The minimum direct gap and volume per atom of 12 crystals that contain tin were calculated with VASP at the PBE level and are collected in the table.

```
crystal,structure,minimum direct gap (eV),volume per atom (Å³)
SnSiO4,F-43m,2.772,22.798
BaSr2Sn3O9,P-3m1,0.996,14.135
Na4SnO4,P-1,2.129,15.571
ScNbSn2O6,P4/mmm,1.167,13.567
HfSnO4,P4/mmm,0.802,11.147
Ge4SnTe5,I4/mmm,0.210,28.449
HfSi2SnO8,C2,3.383,20.791
SnPbO3,R3m,1.741,14.416
SnPN3,Amm2,1.360,14.078
Sn3N4,P31c,0.165,17.415
SrSnO3,Cmcm,2.135,13.762
NaLaHfSnO6,F-43m,2.910,13.658
```

The largest minimum direct gap belongs to HfSi2SnO8 (3.383 eV), the smallest minimum direct gap to Sn3N4 (0.165 eV). Across these crystals, the volume per atom shows no clear trend with the minimum direct gap. Averaged over the 9 crystals that contain oxygen, the minimum direct gap is 2.004 eV. For the others it is 0.578 eV.